Here we compare 12 oxygen vacancies in crystals that contain oxygen by their maximum shift of a host atom and defect formation energy. The values are not measured but calculated, with PET-OMat-S+D3(BJ) in UPET 0.3.1.

| crystal | crystal structure | defect | max. shift of a host atom (Å) | defect formation energy (eV) |
|---|---|---|---|---|
| GeO2 | P3_221 | O vacancy, cell of 26 atoms | 0.3 | 0.7 |
| Al2O3 | R3m | O vacancy (site 2 of 3), cell of 34 atoms | 0.7 | 1.6 |
| La2O3 | P-3m1 | O vacancy (6-fold site), cell of 29 atoms | 0.0 | 0.7 |
| MgO | rock salt | O vacancy, cell of 31 atoms | 0.0 | 1.5 |
| SnO2 | P4_2/mnm | O vacancy, cell of 23 atoms | 0.1 | 1.6 |
| Ta2O5 | C2/c | O vacancy (site 1 of 3), cell of 27 atoms | 0.1 | 2.4 |
| HfO2 | P2_1/c | O vacancy (3-fold site), cell of 23 atoms | 0.2 | 1.2 |
| ZrO2 | P2_1/c | O vacancy (3-fold site), cell of 23 atoms | 0.2 | 1.1 |
| SiO2 | Ima2 | O vacancy (site 3 of 3), cell of 35 atoms | 0.3 | 1.2 |
| Rh2O3 | R-3c | O vacancy, cell of 39 atoms | 0.1 | 1.8 |
| ZnO | rock salt | O vacancy, cell of 31 atoms | 0.1 | 1.6 |
| TiO2 | Fd-3m | O vacancy, cell of 23 atoms | 0.2 | 1.7 |

Ordering the crystals by defect formation energy does not bring any evident order to their maximum shift of a host atom.

The defects are neutral, and their energies refer to atoms exchanged with the pure elements.